A comparison of density and band gap for crystals that contain cadmium

Using PBE in VASP 6.6.1, the density and band gap were calculated for 9 crystals that contain cadmium, and these values make up the table below. The mean atomic mass in the table is not a result of the calculations, since it follows directly from the chemical formula. With PBE, calculated band gaps usually come out smaller than measured values.

```json
[
  {"crystal": "AlGaCdS4 (I-4)", "mean atomic mass (u)": 48, "density (g/cm³)": 3.424, "band gap (eV)": 2.35},
  {"crystal": "Zn6BeCdS8 (P-42m)", "mean atomic mass (u)": 48, "density (g/cm³)": 3.992, "band gap (eV)": 2.08},
  {"crystal": "Zn2Cd4Se3S3 (P3m1)", "mean atomic mass (u)": 76, "density (g/cm³)": 4.888, "band gap (eV)": 0.59},
  {"crystal": "MgCd3O4 (P-43m)", "mean atomic mass (u)": 53, "density (g/cm³)": 5.622, "band gap (eV)": 0.46},
  {"crystal": "SrCdTeO (Cmcm)", "mean atomic mass (u)": 86, "density (g/cm³)": 5.668, "band gap (eV)": 0.30},
  {"crystal": "CdAu3 (P6_3/mmc)", "mean atomic mass (u)": 176, "density (g/cm³)": 15.742, "band gap (eV)": 0.00},
  {"crystal": "Cd5HgTe6 (C2/m)", "mean atomic mass (u)": 127, "density (g/cm³)": 6.997, "band gap (eV)": 0.00},
  {"crystal": "ZnCd2Ag4Pd (R-3m)", "mean atomic mass (u)": 104, "density (g/cm³)": 9.633, "band gap (eV)": 0.00},
  {"crystal": "CdIrO3 (Cmcm)", "mean atomic mass (u)": 71, "density (g/cm³)": 9.931, "band gap (eV)": 0.00}
]
```

Taking only the 3 crystals that contain sulfur, the mean band gap is 1.67 eV, while for the remaining crystals it is 0.13 eV. The density and the band gap appear to be inversely linked, since a higher density generally comes with a smaller band gap in this set.